**Density, volume per atom and minimum direct gap computed for crystals of space group Imm2 that contain germanium**

For 8 crystals of space group Imm2 that contain germanium, the table reports density, volume per atom and minimum direct gap as obtained from calculations with PBEsol. These calculations were carried out in VASP.

```
crystal,density (g/cm³),volume per atom (Å³),minimum direct gap (eV)
Si11Ge3,3.04,20.6,0.4
Si9Ge5,3.49,20.9,0.2
Si4GeSn,3.72,22.6,0.2
Sc2GeTe2Se2,5.38,25.4,0.2
BaGe6N8,5.50,13.8,3.2
Si2GeSn3N8,6.44,11.0,0.9
ZrHfSiGeO8,6.51,10.6,1.4
SiGeSnPbO8,7.11,10.8,0.5
```

Where the volume per atom is larger, the density is usually lower. One exception concerns Sc2GeTe2Se2 and Si11Ge3. Of the two, Sc2GeTe2Se2 has the larger volume per atom, at 25.4 Å³ compared with 20.6 Å³. Its density of 5.38 g/cm³ is nevertheless higher than the 3.04 g/cm³ found for Si11Ge3. Sc2GeTe2Se2 is denser than Si11Ge3 despite its larger volume per atom. The explanation lies entirely in atomic mass. The mean is 82.24 u for Sc2GeTe2Se2 and 37.63 u for Si11Ge3. Across the table, the density is highest for SiGeSnPbO8 and lowest for Si11Ge3. The two values are 7.11 g/cm³ and 3.04 g/cm³.